### Calculated values of electron affinity, minimum direct gap and ionisation energy across films that contain gallium

Using LDA as implemented in CP2K, we computed the electron affinity, minimum direct gap and ionisation energy of 11 films that contain gallium. The table below summarizes these values. The calculations start from structures that had already been relaxed with r2SCAN.

```
crystal            crystal structure    film  electron affinity (eV)  minimum direct gap (eV)  ionisation energy (eV)
Al2Ga3InSb6(010)                  Cm  19.7 Å                   4.295                    0.423                   4.718
ScGaCu2O4(11-20)               P-3m1   7.7 Å                   3.847                    0.975                   4.748
AlGa4Sb5(100)                   Imm2   4.4 Å                   4.019                    1.271                   5.041
Al2GaB3N6(10-10)                P31m   4.3 Å                   3.416                    1.910                   5.215
Al2Ga3As5(100)                 I-4m2   6.0 Å                   4.937                    0.688                   5.219
AlGa3P2N2(010)                    Cm   8.8 Å                   4.181                    1.431                   5.522
AlGaAsP(11-20)                  P3m1   7.9 Å                   3.902                    1.700                   5.532
GaAlN2(11-20)                    R3m   4.7 Å                   4.238                    1.365                   5.545
AlGa2In2P5(11-20)                R3m   6.0 Å                   5.033                    0.629                   5.585
GaAlP2(11-20)                   P3m1   9.6 Å                   4.106                    1.742                   5.744
Ga2InP3(110)                  Cmc2_1   3.9 Å                   3.763                    2.151                   5.873
```

The electron affinity ranges from 3.416 eV for Al2GaB3N6(10-10) up to 5.033 eV for AlGa2In2P5(11-20). Crystals with a larger minimum direct gap tend to have a smaller electron affinity. An exception is AlGa3P2N2(010): its minimum direct gap is larger than that of ScGaCu2O4(11-20) (1.431 eV against 0.975 eV), yet its electron affinity is larger (4.181 eV against 3.847 eV).